For 11 crystals that contain oxygen, band gaps as calculated with AM05 using Elk. Geometries come from a relaxation with r2SCAN. The mean atomic mass is not a calculated result. It follows from the formula.

| crystal | mean atomic mass (u) | band gap (eV) |
|---|---|---|
| LaTeO (Cmce) | 94 | 0.000 |
| HfO2 (fluorite) | 70 | 3.710 |
| HfO2 (rutile) | 70 | 3.887 |
| SrAgO2 (P4/mmm) | 57 | 0.000 |
| SrO (rock salt) | 52 | 3.284 |
| BaTiSO2 (P4/mmm) | 50 | 0.574 |
| LiInO2 (P4/mmm) | 38 | 0.000 |
| LiInO2 (R-3m) | 38 | 2.009 |
| SrTiO3 (cubic perovskite) | 37 | 1.817 |
| TiO2 (I4_1/amd) | 27 | 2.075 |
| TiO2 (rutile) | 27 | 1.833 |

In this table, band gap does not follow mean atomic mass in any clear way.